**Crystals with the hcp structure and their calculated lattice parameter c and density**

CP2K calculations at the optB88-vdW level were carried out for 10 crystals with the hcp structure, and the resulting lattice parameter c and density are tabulated below.

| crystal | c (Å) | density (g/cm³) |
|---|---|---|
| Y | 5.65 | 4.59 |
| Sc | 5.13 | 3.09 |
| Lu | 5.39 | 10.38 |
| Au | 4.90 | 18.19 |
| Hf | 5.06 | 13.25 |
| Ta | 5.14 | 16.10 |
| Re | 4.48 | 20.72 |
| Nb | 5.26 | 8.21 |
| Os | 4.34 | 22.16 |
| Zr | 5.21 | 6.47 |

The density is mostly lower where the lattice parameter c is larger. An exception is formed by Lu and Sc: the lattice parameter c of Lu (5.39 Å) is larger than that of Sc (5.13 Å), yet its density (10.38 g/cm³) is higher than that of Sc (3.09 g/cm³).